**Worked example: elastic constant C12 and minimum optical phonon frequency of crystals of three elements**

The table holds calculated elastic constant C12 and minimum optical phonon frequency for 16 crystals of three elements. The method was LDA, and the program was CP2K 2026.2.

```
crystal	C12 (GPa)	min. optical phonon at Γ (cm⁻¹)
BiSb3S6 (R3m)	32.6	25.8
GaInS2 (P-6m2)	30.3	20.7
InTlSe3 (R3m)	42.3	28.4
Zn4TeSe3 (P3m1)	49.3	36.0
Al2SeS (R3m)	28.2	74.9
In6As5P (P3m1)	42.8	27.9
Bi3SbSe6 (R3m)	27.9	22.7
YCu2Pb (Heusler)	79.5	110.9
Al2GeSe (I-42d)	50.0	84.3
In3BN4 (P-43m)	144.1	123.6
LaAlO3 (cubic perovskite)	137.7	170.0
Si6SnC (R3m)	63.3	104.2
CsLaTe2 (R-3m)	16.0	56.9
Al4PN3 (P-43m)	119.4	244.5
Al4Sb3As (R3m)	36.5	28.9
AlGa3P4 (P-4m2)	32.9	82.3
```

The minimum optical phonon frequency ranges from 20.7 cm⁻¹ for GaInS2 to 244.5 cm⁻¹ for Al4PN3. The elastic constant C12 and the minimum optical phonon frequency mostly rise together. A crystal with a higher elastic constant C12 usually has a higher minimum optical phonon frequency. Not every pair follows the trend. Take In6As5P and Al2SeS, with an elastic constant C12 of 42.8 GPa and 28.2 GPa. The minimum optical phonon frequency values are 27.9 cm⁻¹ and 74.9 cm⁻¹. So the minimum optical phonon frequency of In6As5P is lower, against the trend. Split the table in two. The 3 crystals that contain antimony have a mean minimum optical phonon frequency of 25.8 cm⁻¹. The rest have 89.6 cm⁻¹.